**Mean nearest-neighbour distance, surface energy and density of states near the Fermi level of films with (100) faces**

We start from a table of 12 films with (100) faces. The columns give the mean nearest-neighbour distance, surface energy and density of states near the Fermi level, which were obtained from PBE calculations run in VASP.

\begin{tabular}{lrrrrr}
\hline
crystal & crystal structure & film & mean nearest-neighbour distance (Å) & surface energy (J/m²) & DOS within 0.2 eV of the Fermi level (states/eV per atom) \\
\hline
VPt4Mo(100) & C2/m & 4.2 Å & 2.730 & 2.34 & 2.0 \\
NbW2(100) & I4/mmm & 8.0 Å & 2.669 & 3.56 & 1.1 \\
Ti4CN(100) & Cmmm & 7.1 Å & 2.066 & 2.58 & 1.0 \\
Nb3Mo4(100) & C2/m & 10.1 Å & 2.678 & 3.07 & 1.0 \\
VCoSi(100) & Pnma & 8.9 Å & 2.332 & 3.11 & 0.9 \\
HfNi2Si2(100) & I4/mmm & 7.5 Å & 2.360 & 2.23 & 0.8 \\
BaNiS2(100) & P4/nmm & 4.4 Å & 2.415 & 0.56 & 0.6 \\
NiIrGe2(100) & Pmn2\_1 & 7.3 Å & 2.401 & 1.53 & 0.6 \\
NiIrSi2(100) & Pmn2\_1 & 7.0 Å & 2.308 & 1.98 & 0.5 \\
Al4CuRu(100) & I422 & 12.0 Å & 2.513 & 1.59 & 0.5 \\
CoCuSi2(100) & Pmn2\_1 & 10.2 Å & 2.262 & 1.63 & 0.5 \\
Ag(100) & C2/m & 10.3 Å & 2.872 & 0.87 & 0.3 \\
\hline
\end{tabular}

As a rule, density of states near the Fermi level and surface energy move together in this table. A higher density of states near the Fermi level tends to come with a higher surface energy, though not in every case. An exception appears with VPt4Mo(100) and VCoSi(100). Although VPt4Mo(100) has the higher density of states near the Fermi level (2.0 states/eV per atom against 0.9 states/eV per atom), its surface energy of 2.34 J/m² is lower than the 3.11 J/m² of VCoSi(100). Of all the crystals listed, VPt4Mo(100) has the highest density of states near the Fermi level, 2.0 states/eV per atom, while Ag(100) has the lowest, 0.3 states/eV per atom.